# Computed work function and density of states near the Fermi level for films with (001) faces

The table below holds the work function and density of states near the Fermi level of 10 films with (001) faces. All values were calculated with optB88-vdW in CP2K. The crystal structures had been relaxed beforehand with PBE.

| crystal | crystal structure | film | work function (eV) | DOS within 0.2 eV of the Fermi level (states/eV per atom) |
|---|---|---|---|---|
| Ge3S2O4(001) | – | 9 Å, S at the surface | 4.8 | 0.081 |
| ZrC(001) | rock salt | 14.1 Å | 4.4 | 0.163 |
| PdSi(001) | P2_13 | 9.8 Å | 4.7 | 0.379 |
| PtBiTe(001) | P2_13 | 10.1 Å | 4.3 | 0.415 |
| TiWO4(001) | P2_1/c | 7.5 Å | 4.6 | 0.419 |
| NbPS(001) | Immm | 6.0 Å | 5.3 | 0.483 |
| Ta2C(001) | Fd-3m | 8.8 Å | 4.3 | 0.688 |
| Mo(001) | bcc | 9.5 Å | 4.1 | 0.913 |
| Ti5Te4(001) | I4/m | 5.6 Å | 4.1 | 1.005 |
| CaSi(001) | Cmcm | 5.8 Å | 3.7 | 1.104 |

The density of states near the Fermi level and the work function tend to move in opposite directions across the table. The tendency does not hold for NbPS(001) and ZrC(001): the density of states near the Fermi level of NbPS(001) is higher (0.483 states/eV per atom against 0.163 states/eV per atom), but its work function, 5.3 eV, is larger than that of ZrC(001), 4.4 eV. The density of states near the Fermi level ranges from 0.081 states/eV per atom for Ge3S2O4(001) to 1.104 states/eV per atom for CaSi(001).